**Crystals that contain tellurium: calculated density and Fermi velocity**

The following values of density and Fermi velocity for 9 crystals that contain tellurium are calculated, not measured. The calculations used PW91 as implemented in GPAW. Mean atomic masses are taken from the chemical formula rather than from the calculations.

```
crystal	structure	density (g/cm³)	mean atomic mass (u)	mean Fermi velocity (×10⁵ m/s)
ScTe	NiAs type	5.6	86.28	2.89
NiTe	NiAs type	8.4	93.15	4.74
YTe	NiAs type	6.1	108.25	3.61
PdTe2	CdI2 type	8.0	120.54	6.41
InTe	CsCl type	6.9	121.21	7.12
CeTe	rock salt	6.9	133.86	0.86
YAuTe2	R3m	6.2	135.27	2.01
InAuTe2	R3m	6.8	141.75	3.98
HgTe	CsCl type	9.9	164.09	7.30
```

Where the density is higher, the Fermi velocity is usually higher too, although the relation is not strict. CeTe and YTe run against this trend. The density of CeTe is higher (6.9 g/cm³ versus 6.1 g/cm³), while its Fermi velocity is lower (0.86 ×10⁵ m/s versus 3.61 ×10⁵ m/s). CeTe and InAuTe2 have almost the same density (6.9 g/cm³ and 6.8 g/cm³) but clearly different values of Fermi velocity (0.86 ×10⁵ m/s and 3.98 ×10⁵ m/s).